We begin with a table of 16 elemental crystals, giving the maximum zone-centre phonon frequency without LO shift, c-axis product of resistivity and mean free path and Drude plasma energy of each as calculated with PBE in the program VASP.

```
crystal        max. phonon at Γ, no LO shift (cm⁻¹)  c-axis product of resistivity and mean free path (×10⁻¹⁶ Ω m²)  Drude plasma energy (eV)
Sn (hcp)                                         86                                                           6.696                      9.85
Ir (hcp)                                        195                                                           2.738                      9.06
Sn (I4_1/amd)                                   121                                                           9.652                      8.89
Ru (hcp)                                        253                                                           3.843                      8.62
Os (hcp)                                        211                                                           4.383                      8.35
Tl (hcp)                                         81                                                           9.078                      7.12
Co (hcp)                                        233                                                           4.774                      6.33
Na (hcp)                                        122                                                          14.073                      5.99
La (hcp)                                         71                                                           7.346                      4.79
Hf (hcp)                                         96                                                          11.750                      4.16
Lu (hcp)                                        121                                                           6.097                      4.10
Y (hcp)                                         152                                                           6.382                      3.96
La (P6_3/mmc)                                    70                                                          10.837                      3.93
Ti (hcp)                                        181                                                          10.161                      3.80
Sc (hcp)                                        227                                                           5.244                      3.77
Sr (hcp)                                         90                                                          18.609                      2.48
```

Looking down the maximum zone-centre phonon frequency without LO shift column, the values run from 70 cm⁻¹ for La (P6_3/mmc) up to 253 cm⁻¹ for Ru. The maximum zone-centre phonon frequency without LO shift and the c-axis product of resistivity and mean free path broadly move in opposite directions: the crystals with a higher maximum zone-centre phonon frequency without LO shift are, for the most part, those with a smaller c-axis product of resistivity and mean free path. This does not hold for every pair. Although the maximum zone-centre phonon frequency without LO shift of Na (122 cm⁻¹) is higher than that of La (hcp) (71 cm⁻¹), the c-axis product of resistivity and mean free path of Na is larger: 14.073 ×10⁻¹⁶ Ω m² against 7.346 ×10⁻¹⁶ Ω m². Comparing Ti with Sn (hcp) gives another exception. Although Ti has the higher maximum zone-centre phonon frequency without LO shift, at 181 cm⁻¹ against 86 cm⁻¹, its c-axis product of resistivity and mean free path of 10.161 ×10⁻¹⁶ Ω m² is larger than the 6.696 ×10⁻¹⁶ Ω m² found for Sn (hcp). Na and Lu have almost the same maximum zone-centre phonon frequency without LO shift, 122 cm⁻¹ and 121 cm⁻¹, but clearly different c-axis products of resistivity and mean free path: 14.073 ×10⁻¹⁶ Ω m² and 6.097 ×10⁻¹⁶ Ω m².